The 14 crystals of four elements in the table are listed with their bulk modulus, Young's modulus, formation energy and longitudinal speed of sound. These were obtained from calculations with SevenNet-0 in SevenNet 0.13.0.

```
crystal,structure,bulk modulus (GPa),Young's modulus (GPa),formation energy (eV/atom),longitudinal speed of sound (km/s)
VW2MoC4,Pmm2,351.11,347,-0.18,6.771
Zr2HfNb2N5,Cm,288.78,241,-1.46,6.836
Ta3Cr2WC6,P3,239.00,104,0.04,5.036
NbMoSiC,P-6m2,232.97,156,-0.47,6.628
MnFe2CoB2,Cm,188.75,235,-0.35,6.346
Hf2TiSnO8,P2,180.63,193,-2.96,6.068
LuSc2AlO6,P-6m2,166.20,179,-3.35,6.950
Lu2AlGaO6,C2/m,165.26,213,-2.97,5.854
Sr2TiTaO6,Fm-3m,163.16,204,-3.09,6.466
CoRuSiGe,Pmn2_1,154.08,134,-0.42,5.237
MgZnSi2O6,I222,116.61,87,-2.55,7.551
BaCuAgO2,C2/c,59.85,60,-1.28,3.813
Be3CdTe2S2,Cmm2,55.72,57,-0.54,4.329
Li3AlGa2S6,C2/m,51.74,74,-0.99,5.347
```

The highest bulk modulus belongs to VW2MoC4 (351.11 GPa), the lowest bulk modulus to Li3AlGa2S6 (51.74 GPa). A higher Young's modulus generally goes with a higher bulk modulus. Lu2AlGaO6 and Ta3Cr2WC6 run against this tendency. Lu2AlGaO6 has the higher Young's modulus, 213 GPa against 104 GPa, but its bulk modulus, 165.26 GPa, is lower than the 239.00 GPa of Ta3Cr2WC6. Mean bulk modulus: 274.36 GPa for the 3 crystals that contain carbon, 144.62 GPa for the rest.